## Results for crystals that contain bismuth: mean nearest-neighbour distance, formation energy, elastic constant C11 and band gap

We consider 12 crystals that contain bismuth. Their mean nearest-neighbour distance, formation energy, elastic constant C11 and band gap were computed in the unnamed plane-wave code at the r2SCAN level and are listed below.

```
crystal        structure  mean nearest-neighbour distance (Å)  formation energy (eV/atom)  C11 (GPa)  band gap (eV)
Sr2MgBiO6          Fm-3m                               2.1986                     -2.1403        226           0.00
K2TaBiO6           Fm-3m                               2.1711                     -2.0747        363           1.14
Sr2SnBiP2           P4mm                               2.6901                     -0.8246         79           0.00
LuScAlBiO6            R3                               2.0227                     -2.9425        302           2.97
LiIn2BiSe2         I-4m2                               2.6517                     -0.6607         67           0.00
NaMgBi            P4/nmm                               3.0575                     -0.5295         63           0.74
ThBiTe            P4/nmm                               3.2687                     -1.0784         98           0.00
YNiBi       half-Heusler                               2.7927                     -0.7666        182           0.31
In2CuBiSe2         I-4m2                               2.6049                     -0.3223         83           0.00
MgSn2Bi2            R-3m                               3.0613                      0.0070         77           0.00
Ca4BiSbO            I4mm                               2.7120                     -1.7956        106           1.26
Ca2ScBiO6            R-3                               2.1341                     -2.6510        267           2.88
```

The elastic constant C11 spans a range from 63 GPa for NaMgBi to 363 GPa for K2TaBiO6. On the whole, the formation energy is lower where the elastic constant C11 is higher. This is a tendency, not a law. Compare K2TaBiO6 and Ca2ScBiO6. The elastic constant C11 of K2TaBiO6 is higher, at 363 GPa against 267 GPa. Yet its formation energy is higher: -2.0747 eV/atom against -2.6510 eV/atom. The 5 crystals that contain oxygen have a mean elastic constant C11 of 253 GPa. For the others, the mean is 93 GPa.